**Crystals of space group P6_3mc: band gaps**

Here are 7 crystals of space group P6_3mc with their band gaps. The values were calculated with rSCAN, using GPAW 26.7.0. The structures were not relaxed with the same method. That step had been done with r2SCAN beforehand. I should add that the mean atomic mass was not calculated in the runs. You get it from the formula alone.

```
crystal	band gap (eV)	mean atomic mass (u)
YAgSn	0.00	105.16
CsTaSe3	0.26	110.15
KSnSb	0.50	93.19
KSnAs	0.63	77.58
CsTaS3	0.66	82.01
KSnP	1.16	62.93
SiC	2.62	20.05
```

The mean atomic mass and the band gap mostly move in opposite directions here, with a higher mean atomic mass usually meaning a smaller band gap. The tendency does not hold for CsTaSe3 and YAgSn. Although CsTaSe3 has a higher mean atomic mass (110.15 u against 105.16 u), its band gap (0.26 eV) is larger than that of YAgSn (0.00 eV).